This table holds calculated volume per atom and density for 13 crystals that contain germanium. The method was PET-OMAD-S, and the program was UPET. Mean atomic masses come from the formulas, not from the calculations.

```
crystal	mean atomic mass (u)	volume per atom (Å³)	density (g/cm³)
CdCu2GeTe4 (I-42m)	103	28.137	6.068
Ge5Te4Se (R3m)	95	28.004	5.648
GeSn7Sb4 (P2)	116	26.564	7.244
GeSn3Se4 (P4/mmm)	93	25.174	6.140
Ge11Pb (P3m1)	84	24.177	5.759
Si5Ge7 (Cm)	54	21.498	4.176
YAuGe (P6_3mc)	120	20.247	9.801
CuAgGeS3 (Cm)	57	19.636	4.795
GeO2 (C2)	35	19.572	2.959
Ca2CdGeO5 (Pmm2)	38	19.523	3.262
Ge3C (P6_3mc)	57	16.894	5.649
TiTa2WSi4Ge4 (C222)	83	14.712	9.373
SiGe2C2 (Cm)	39	13.327	4.918
```

CdCu2GeTe4 has the largest volume per atom in the table, 28.137 Å³. The smallest belongs to SiGe2C2, with 13.327 Å³. A higher mean atomic mass tends to go with a larger volume per atom, though not without exceptions. YAuGe and Ge5Te4Se go against this tendency. The mean atomic mass of YAuGe is 120 u and that of Ge5Te4Se is 95 u, but the volume per atom of YAuGe, 20.247 Å³, is smaller than that of Ge5Te4Se, 28.004 Å³. Volume per atom values of 14.712 Å³ for TiTa2WSi4Ge4 and 21.498 Å³ for Si5Ge7 give another exception: the volume per atom of TiTa2WSi4Ge4 is smaller, although its mean atomic mass is higher (83 u against 54 u).